# Computed values: density of states near the Fermi level and defect formation energy of tin vacancies

The table lists the density of states near the Fermi level and defect formation energy of 12 tin vacancies. All values were calculated with r2SCAN in VASP 6.6.1.

```
crystal     crystal structure                                                      defect  DOS within 0.4 eV of the Fermi level (states/eV per atom)  defect formation energy (eV)
WSnO4                  I4_1md                                Sn vacancy, cell of 23 atoms                                                      0.369                          -0.3
PtSn4                    Ccce                                Sn vacancy, cell of 29 atoms                                                      0.360                           0.8
CuAuSn2                  P3m1                  Sn vacancy (site 2 of 6), cell of 35 atoms                                                      0.344                           1.0
CuAu5Sn6                  R-3                                Sn vacancy, cell of 23 atoms                                                      0.351                           1.1
Cu3Sn                P6_3/mmc                                Sn vacancy, cell of 23 atoms                                                      0.261                           1.5
Ge2Sn3                   R-3m                 Sn vacancy (next to 4 Sn), cell of 29 atoms                                                      0.231                           1.5
Mn2AlGaSn2               P4mm  Sn vacancy (next to 4 Al, 1 Ga and 4 Mn), cell of 23 atoms                                                      0.482                           1.8
MgCuSn           half-Heusler                                Sn vacancy, cell of 23 atoms                                                      0.345                           2.3
MnAuSn           half-Heusler                                Sn vacancy, cell of 23 atoms                                                      0.310                           2.3
SiGe2Sn                Pmn2_1                                Sn vacancy, cell of 31 atoms                                                      0.201                           2.8
Si4GeSn2C5               P3m1                  Sn vacancy (site 2 of 2), cell of 35 atoms                                                      0.158                           3.6
Si2GeSnC2                P3m1                                Sn vacancy, cell of 23 atoms                                                      0.240                           3.8
```

The defect formation energy is highest for the Sn vacancy in Si2GeSnC2 and lowest for the Sn vacancy in WSnO4. The values are 3.8 eV and -0.3 eV. Where the density of states near the Fermi level is higher, the defect formation energy is mostly lower. Check the Sn vacancy in Mn2AlGaSn2 and the Sn vacancy in CuAuSn2 for yourself. The Sn vacancy in Mn2AlGaSn2 has the higher density of states near the Fermi level (0.482 states/eV per atom, against 0.344 states/eV per atom for the Sn vacancy in CuAuSn2), yet its defect formation energy (1.8 eV) is higher than that of the Sn vacancy in CuAuSn2 (1.0 eV). Another counterexample is the Sn vacancy in MgCuSn compared with the Sn vacancy in Cu3Sn. The Sn vacancy in MgCuSn has the higher density of states near the Fermi level (0.345 states/eV per atom vs. 0.261 states/eV per atom). Its defect formation energy is higher (2.3 eV vs. 1.5 eV). The mean defect formation energy is 3.4 eV for the 3 crystals that contain silicon. It is 1.3 eV for the remaining ones.